**Table of lattice parameter a and band gap for crystals with the cubic perovskite structure**

For 7 crystals with the cubic perovskite structure I computed lattice parameter a and band gap at the r2SCAN+SOC level in the unnamed code. The table gives the values.

```
crystal	a (Å)	band gap (eV)
SrTaO3	4.032	0.00
BaSnO3	4.131	1.57
AlBiO3	3.761	1.60
HfPbO3	4.130	2.52
NaTaO3	3.943	2.66
CaHfO3	4.080	4.23
SrHfO3	4.117	4.28
```

The largest band gap in the table belongs to SrHfO3 (4.28 eV), the smallest to SrTaO3 (0.00 eV). No clear connection between the lattice parameter a and the band gap shows up in these results. The 3 crystals that contain hafnium have a mean band gap of 3.68 eV. The others have a mean of 1.46 eV.